Calculated formation energy and density of states near the Fermi level of crystals that contain tungsten

The table below lists the formation energy and density of states near the Fermi level of 6 crystals that contain tungsten, as I calculated them with RPBE in SIESTA.

```
crystal          formation energy (eV/atom)  DOS within 0.2 eV of the Fermi level (states/eV per atom)
WMoSi4 (C2/m)                        −0.370                                                      0.089
Nb2WGe6 (C222)                       −0.115                                                      0.353
NbWMo2 (Imm2)                        −0.083                                                      0.473
WMo (CsCl type)                      −0.012                                                      0.543
WMo (Cmmm)                            0.000                                                      0.537
ZrWC (Ima2)                           0.076                                                      0.493
```

In this table the highest density of states near the Fermi level belongs to WMo (CsCl type), with 0.543 states/eV per atom, and the lowest density of states near the Fermi level to WMoSi4, with 0.089 states/eV per atom. Crystals with a higher formation energy mostly have a higher density of states near the Fermi level as well. I note ZrWC and WMo (CsCl type) as one departure from the rule. The formation energy of ZrWC (0.076 eV/atom) is higher than that of WMo (CsCl type) (−0.012 eV/atom), and still its density of states near the Fermi level, 0.493 states/eV per atom, is lower than 0.543 states/eV per atom.